The table lists the formation energy, maximum zone-centre phonon frequency without LO shift, minimum optical phonon frequency and Poisson's ratio of 15 crystals of three elements. All values were calculated with PET-MAD-S 1.6 in UPET.

```
crystal	structure	formation energy (eV/atom)	max. phonon at Γ, no LO shift (cm⁻¹)	min. optical phonon at Γ (cm⁻¹)	Poisson's ratio
Hg4SeS3	Pmm2	-0.232	265	21	0.388
Mo4Ge3Sn	R3m	0.357	306	74	0.378
CuSiP2	I-42d	-0.181	446	115	0.372
HfTiGe2	Pmma	-0.440	268	-34	0.355
W4MoN5	Cm	-0.243	562	105	0.330
Ge3Sn3N8	R3	0.106	815	99	0.305
TiTa3C2	C2/m	-0.759	703	121	0.276
TiMoC	I-4m2	-0.478	731	143	0.273
GaIn2Bi3	Imm2	-0.066	174	35	0.270
Al2PN	Pmc2_1	-0.961	659	151	0.266
ZrHf3N4	Cmmm	-1.932	526	108	0.256
Zr3Hf2N5	R-3m	-1.954	506	87	0.246
Zr3CN	R-3	-1.262	574	160	0.241
Ti7NbS8	P-6m2	-1.610	372	149	0.232
InB5N6	Cm	-0.829	1276	151	0.221
```

The Poisson's ratio ranges from 0.221 for InB5N6 to 0.388 for Hg4SeS3. Where the formation energy is higher, the Poisson's ratio is usually higher too. GaIn2Bi3 and HfTiGe2 go against this tendency. The formation energy of GaIn2Bi3 is higher, at −0.066 eV/atom against −0.440 eV/atom. Yet its Poisson's ratio is lower, at 0.270 against 0.355. The tendency also fails for InB5N6 and ZrHf3N4. Here InB5N6 has a higher formation energy (−0.829 eV/atom versus −1.932 eV/atom). Its Poisson's ratio, however, is lower (0.221 versus 0.256).

In the table, a negative phonon frequency stands for an imaginary frequency. An imaginary frequency means that the structure is not stable in this form.